The table below gives the minimum direct gap and effective electron mass of 8 crystals of space group P3m1, as calculated with AM05 in VASP. The crystal structures had been relaxed with PBEsol before these calculations were made. The mean atomic mass in the table was not calculated but follows from the formula of each crystal.

| crystal | mean atomic mass (u) | minimum direct gap (eV) | electron mass (mₑ) |
|---|---|---|---|
| Y3Ga2InN6 | 50.4 | 1.030 | 0.2 |
| HfSiC2 | 57.6 | 1.105 | 0.8 |
| HfSi7C8 | 29.4 | 1.245 | 1.2 |
| HfSiSn2O8 | 47.7 | 2.892 | 0.7 |
| ScAl2N3 | 23.5 | 2.965 | 0.8 |
| ScAl2GaN4 | 28.1 | 2.967 | 0.9 |
| TiSiSn2O8 | 36.8 | 3.067 | 0.7 |
| Al2GaBN4 | 23.8 | 3.305 | 0.4 |

- The minimum direct gap is largest for Al2GaBN4 (3.305 eV) and smallest for Y3Ga2InN6 (1.030 eV).
- Where the mean atomic mass is higher, the minimum direct gap is mostly smaller.
- This does not hold for TiSiSn2O8 and ScAl2N3. The mean atomic mass of TiSiSn2O8 is higher (36.8 u against 23.5 u), but its minimum direct gap is larger, at 3.067 eV against 2.965 eV.
- The 3 crystals that contain aluminium have a mean minimum direct gap of 3.079 eV, and the others one of 1.868 eV.